We calculated the electron affinity, band gap and ionisation energy of 8 films that contain selenium. The method was vdW-DF-C09, and the program was SIESTA. The results fill the table below. These calculations start from structures that were already relaxed with PBEsol.

\begin{tabular}{lrrrrr}
\hline
crystal & crystal structure & film & electron affinity (eV) & band gap (eV) & ionisation energy (eV) \\
\hline
MgPbSeC(11-20) & R3m & 3.9 Å & 4.42 & 0.6 & 5.05 \\
SnPb3Te2Se2(100) & C2/m & 21.6 Å & 3.60 & 0.3 & 3.88 \\
Pb5Te2Se2S(11-20) & R3m & 4.4 Å & 3.37 & 1.4 & 4.81 \\
Cd5Te2SeS2(11-20) & R3m & 4.3 Å & 3.36 & 2.3 & 5.62 \\
Mg2Si2SeO5(100) & – & 12 Å, Se at the surface & 3.32 & 0.8 & 4.16 \\
CdPbSeS(11-20) & R3m & 4.1 Å & 3.29 & 1.9 & 5.16 \\
MgZn4Se4S(11-20) & R3m & 4.0 Å & 3.18 & 2.9 & 6.05 \\
RbLiSe(100) & P4/nmm & 6.8 Å & 1.89 & 1.9 & 3.79 \\
\hline
\end{tabular}

In most cases, the crystal with the larger band gap has the smaller electron affinity. Cd5Te2SeS2(11-20) and CdPbSeS(11-20) go against the trend. The band gap is 2.3 eV for Cd5Te2SeS2(11-20) and 1.9 eV for CdPbSeS(11-20). But the electron affinity is 3.36 eV for Cd5Te2SeS2(11-20) and 3.29 eV for CdPbSeS(11-20), so it is larger for Cd5Te2SeS2(11-20). MgZn4Se4S(11-20) has the largest band gap in the table, at 2.9 eV. SnPb3Te2Se2(100) has the smallest, at 0.3 eV.